### Calculated values of elastic constants C11 for crystals that contain sulfur

The table lists the elastic constants C11 of 13 crystals that contain sulfur, calculated with LDA in CP2K. The mean atomic mass in the table was obtained from the chemical formula and was not a result of the calculations.

```
crystal,structure,C11 (GPa),mean atomic mass (u)
Na3SbS4,I-43m,53.92,39.87
In2SeS,P-6m2,77.36,85.17
Mg2HgSeS2,P3m1,87.31,65.38
GaInSeS,P6_3mc,92.21,73.89
BiSbTe2S,R3m,92.99,123.60
Zn2GaAgS4,I-42m,109.32,54.57
Sn2Se3S,P3m1,119.76,84.40
Zn5HgS6,P3m1,121.56,59.99
SnSeS,P-3m1,126.15,76.58
ZrSeS,P-3m1,128.80,67.42
Ge2SeS,R-3m,140.83,64.07
Zr2SeS3,P3m1,141.29,59.60
YS,rock salt,286.44,60.48
```

Of the crystals in the table, YS had the highest elastic constant C11 (286.44 GPa) and Na3SbS4 the lowest elastic constant C11 (53.92 GPa). The mean atomic mass and the elastic constant C11 did not show any consistent trend with respect to each other in this set. The crystals Zn5HgS6 and YS had nearly the same mean atomic mass (59.99 u and 60.48 u) but clearly different values of elastic constant C11 (121.56 GPa and 286.44 GPa).